The table below lists the substitution energy, change in volume per atom and distance to the site's neighbours of 14 palladium-doped crystals. I calculated all values with PET-OMat-S in UPET.

```
crystal    crystal structure                                                              defect  substitution energy (eV)  change in volume (%)  mean distance to neighbours (Å)
Zr3Ag                 P4/mmm   Pd-doped, −1% biaxial strain in the (001) plane, cell of 32 atoms                    −0.860                  0.07                             3.08
TaNbRu6               P4/mmm                                          Pd-doped, cell of 32 atoms                    −0.388                  0.18                             2.78
PtRu                    R-3m  Pd-doped, +1% biaxial strain in the (0001) plane, cell of 32 atoms                    −0.121                  0.12                             2.78
Al2Cu              CdI2 type                                          Pd-doped, cell of 27 atoms                    −1.330                  0.64                             2.74
Pt2SiGe                   Pm                                          Pd-doped, cell of 32 atoms                     0.069                 −0.08                             2.72
CdTe             zinc blende                                          Pd-doped, cell of 32 atoms                     1.376                 −1.60                             2.67
NiPtSi2               Pmn2_1                                          Pd-doped, cell of 32 atoms                    −0.173                  1.26                             2.66
AlCo2Ni               I4/mmm                                          Pd-doped, cell of 32 atoms                     0.073                  1.59                             2.59
LaIrSi3                 I4mm                                          Pd-doped, cell of 25 atoms                     0.661                  0.20                             2.44
NbN                NiAs type                                          Pd-doped, cell of 36 atoms                     3.620                  0.36                             2.39
LiTaO3                   R3c                                          Pd-doped, cell of 40 atoms                     5.189                  2.20                             2.35
LiNbO3                   R3c                                          Pd-doped, cell of 70 atoms                     4.714                  0.83                             2.24
NaPt3B                P6/mmm                                          Pd-doped, cell of 30 atoms                     0.171                  0.01                             2.20
ScInCu2O4               P2/m                                          Pd-doped, cell of 32 atoms                     0.921                  0.42                             2.02
```

As a tendency, the distance to the site's neighbours falls as the substitution energy rises in this table. Pd-doped CdTe and Pd-doped NaPt3B go against this: with 1.376 eV against 0.171 eV, Pd-doped CdTe has the higher substitution energy, while its distance to the site's neighbours (2.67 Å) is larger than that of Pd-doped NaPt3B (2.20 Å). The 3 crystals that contain oxygen have a mean substitution energy of 3.608 eV, the others one of 0.282 eV. Of all the crystals here, Pd-doped LiTaO3 has the highest substitution energy (5.189 eV), while Pd-doped Al2Cu has the lowest (−1.330 eV). The defect energies assume that atoms are exchanged with the pure elements, and the defects carry no charge.